### On the minimum direct gap, formation energy and effective electron mass of crystals that contain tin

We calculated the minimum direct gap, formation energy and effective electron mass of 13 crystals that contain tin with rVV10 in the unnamed code. The table reports the results.

```
crystal                minimum direct gap (eV)  formation energy (eV/atom)  electron mass (mₑ)
SnBiSbS4 (R3m)                             0.5                      -0.474               0.233
PtSnS4 (C2/m)                              1.2                      -0.498               0.407
SnPbF4 (P4/nmm)                            3.3                      -2.453               0.666
SnPbO2 (Cmc2_1)                            1.6                      -1.289               0.277
CdSnO2 (P4/nmm)                            1.4                      -1.156               0.563
GeSnO2 (Cmc2_1)                            2.1                      -1.261               0.430
SnH22C16Br6N2F2 (P-1)                      1.8                      -0.378               2.242
MgSnS2 (P4/nmm)                            1.0                      -0.841               0.521
SnH9C3I (P2_1/m)                           3.6                      -0.207               0.755
GeSnBi4Te8 (P-1)                           0.4                      -0.218               0.118
GeSnO2 (P4mm)                              2.1                      -1.319               0.308
SnPS3 (Pc)                                 2.0                      -0.499               0.501
Ge4SnTe4S (R3m)                            0.8                      -0.209               0.247
```

- Of all crystals in the table, SnH9C3I has the largest minimum direct gap, at 3.6 eV. The smallest minimum direct gap belongs to GeSnBi4Te8, at 0.4 eV.
- Where the minimum direct gap is larger, the effective electron mass is usually larger too.
- One exception is GeSnO2 (P4mm). Its minimum direct gap of 2.1 eV exceeds the 1.4 eV of CdSnO2, but its effective electron mass (0.308 mₑ) is smaller than that of CdSnO2 (0.563 mₑ).
- A mean minimum direct gap of 1.1 eV holds for the 5 crystals that contain sulfur. The rest have a mean of 2.0 eV.

These calculations say nothing about whether every crystal listed can be made. A few exist only on paper.